Point defects in crystals that contain copper: calculated change in volume per atom and maximum gap near the Fermi level

Here we present change in volume per atom and maximum gap near the Fermi level for 11 point defects in crystals that contain copper, all calculated with r2SCAN in the unnamed plane-wave code.

| crystal | crystal structure | defect | change in volume (%) | max. gap near the Fermi level (eV) |
|---|---|---|---|---|
| Sr2ZnCu2S2O2 | I4/mmm | 10% Cl | 4.837 | 1.10 |
| SrCu2SiS4 | I-42m | Sb-doped, cell of 32 atoms | 3.764 | 1.21 |
| Cu2SiS3 | Cmc2_1 | Cl-doped, cell of 36 atoms | 1.786 | 0.58 |
| Cu3PSe4 | Pmn2_1 | Ag-doped, cell of 32 atoms | 1.674 | 0.38 |
| CuBS2 | I-42d | 25% Zn | 1.346 | 1.76 |
| Ga3CuP2Se2 | P-4m2 | 12.5% Si | 0.639 | 0.96 |
| BaYCuS3 | Cmcm | Zn-doped, cell of 36 atoms | 0.517 | 1.47 |
| CdCu2SiTe4 | I-42m | Sb-doped, cell of 32 atoms | -0.131 | 0.58 |
| SrCuSeF | P4/nmm | 25% Na | -0.154 | 1.83 |
| CuSbS2 | Pnma | In-doped, cell of 32 atoms | -0.572 | 0.58 |
| Cu2HgSiTe4 | I-42m | Au-doped, cell of 40 atoms | -0.947 | 0.30 |

The maximum gap near the Fermi level does not follow the change in volume per atom in any obvious way here. The change in volume per atom ranges from -0.947 % for Au-doped Cu2HgSiTe4 to 4.837 % for Sr2ZnCu2S2O2 with 10% Cl. The 3 crystals that contain strontium have a mean change in volume per atom of 2.816 %, compared with 0.539 % for the rest.